Calculated maximum atomic spin moment and formation energy of crystals that contain tantalum

The calculations covered 13 crystals that contain tantalum. They were done in the unnamed plane-wave code with PBEsol. The table records the maximum atomic spin moment and formation energy for each.

| crystal | max. spin moment of an atom (μB) | formation energy (eV/atom) |
|---|---|---|
| ErTa (WC type) | 2.499 | 0.42 |
| Ta2Co7Mo4 (R3m) | 0.368 | -0.16 |
| Ta5NbFe7 (R3m) | 1.310 | -0.23 |
| TaAl3Co6Ni2 (Pmm2) | 1.405 | -0.27 |
| Ti2TaAl3Co6 (Pmm2) | 0.263 | -0.36 |
| Ta2NbVSe16 (I422) | 0.518 | -0.53 |
| ErTaC2 (R-3m) | 2.760 | -0.54 |
| TaCrN2 (Cm) | 1.563 | -0.61 |
| Ta5Cr5N12 (P321) | 2.025 | -0.87 |
| Ta5Cr2WN8 (C2/m) | 0.539 | -0.90 |
| TaCrO4 (I4_1md) | 2.307 | -2.52 |
| Ba2TaFeO6 (Fm-3m) | 3.911 | -2.66 |
| Hf2TiTaO8 (Pm) | 0.449 | -3.17 |

The largest maximum atomic spin moment belonged to Ba2TaFeO6. It came to 3.911 μB. The smallest belonged to Ti2TaAl3Co6, at 0.263 μB. In these crystals, the formation energy did not follow the maximum atomic spin moment in any clear way. Among the crystals that contain cobalt, 3 in all, the maximum atomic spin moment averaged 0.679 μB. The remaining crystals averaged 1.788 μB.